**Point defects in crystals that contain oxygen compared by change in volume per atom and maximum atomic spin moment**

Calculations with PBE+U in SIESTA 5.4.2 provide the change in volume per atom and maximum atomic spin moment of the 6 point defects in crystals that contain oxygen shown in the table below.

| crystal | crystal structure | defect | change in volume (%) | max. spin moment of an atom (μB) |
|---|---|---|---|---|
| MgZnO2 | R3m | Mn-doped, cell of 28 atoms | 0.9 | 4.7 |
| SrTiO3 | Cm | 16.7% V, +0.75% biaxial strain in the (11-20) plane | -0.3 | 1.0 |
| HfTi3O8 | P2/m | 12.5% Cl | 10.1 | 0.9 |
| Sr2HfTiO6 | I4/m | 16.7% N | 2.0 | 0.7 |
| ZrTiPb2O6 | I4mm | 8.33% N | 0.9 | 0.6 |
| TiO2 | Fd-3m | Ga-doped, cell of 24 atoms | 0.1 | 0.1 |

At the extremes of the table are HfTi3O8 with 12.5% Cl, whose change in volume per atom of 10.1 % is the largest change in volume per atom listed, and SrTiO3 with 16.7% V, whose change in volume per atom of -0.3 % is the smallest change in volume per atom. No clear relation between the change in volume per atom and the maximum atomic spin moment is evident in this table.